## Results for the maximum gap near the Fermi level, distance to the site's neighbours and change in volume per atom of point defects in crystals that contain titanium

Calculations with r2SCAN in VASP gave the maximum gap near the Fermi level, distance to the site's neighbours and change in volume per atom for 14 point defects in crystals that contain titanium, which are tabulated below.

| crystal | crystal structure | defect | max. gap near the Fermi level (eV) | mean distance to neighbours (Å) | change in volume (%) |
|---|---|---|---|---|---|
| TiSi2GeO8 | Immm | P-doped, cell of 36 atoms | 0.23 | 2.16 | 5.3 |
| TiSn3Se4S4 | Cm | 12.5% P | 0.25 | 2.35 | 4.9 |
| TiSn3S8 | R-3m | Te-doped, cell of 24 atoms | 0.37 | 2.88 | 3.0 |
| TiSiC2 | P3m1 | In-doped, cell of 36 atoms | 1.20 | 2.20 | 1.3 |
| BaSrTi2O6 | P4mm | 8.33% N | 1.40 | 1.96 | 0.6 |
| SrTiO3 | cubic perovskite | Mn-doped, cell of 40 atoms | 1.79 | 1.91 | −1.1 |
| TiCd2SnO6 | R3 | Sb-doped, cell of 40 atoms | 1.89 | 2.30 | 1.1 |
| Zr2HfTiO8 | I-42m | N-doped, cell of 24 atoms | 2.00 | 1.93 | 0.8 |
| Ba3HfTi2O9 | Pmm2 | Cl-doped, cell of 30 atoms | 2.71 | 2.47 | 6.3 |
| HfTi3O8 | C222 | Cl-doped, cell of 36 atoms | 2.74 | 2.44 | 2.3 |
| ZrTiPb2O6 | I4mm | 16.7% F | 2.90 | 2.32 | 5.4 |
| Ba2HfTiO6 | Fm-3m | Ga-doped, cell of 40 atoms | 2.94 | 2.06 | −1.1 |
| TiZnO3 | R-3 | Hg-doped, cell of 40 atoms | 3.22 | 2.33 | 2.4 |
| Zr3TiO8 | I-42m | Hf-doped, cell of 24 atoms | 3.82 | 2.03 | −0.5 |

Across the table, the distance to the site's neighbours and the change in volume per atom mostly increased together. One deviation concerned Cl-doped HfTi3O8 and P-doped TiSi2GeO8. Although Cl-doped HfTi3O8 had the larger distance to the site's neighbours, with 2.44 Å against 2.16 Å, its change in volume per atom (2.3 %) was smaller than that of P-doped TiSi2GeO8 (5.3 %). A second deviation was observed for Te-doped TiSn3S8, whose distance to the site's neighbours of 2.88 Å exceeded the 2.32 Å of ZrTiPb2O6 with 16.7% F, and whose change in volume per atom of 3.0 % was nonetheless smaller than that of ZrTiPb2O6 with 16.7% F (5.4 %). The largest distance to the site's neighbours in the table was found for Te-doped TiSn3S8, at 2.88 Å, and the smallest for Mn-doped SrTiO3, at 1.91 Å.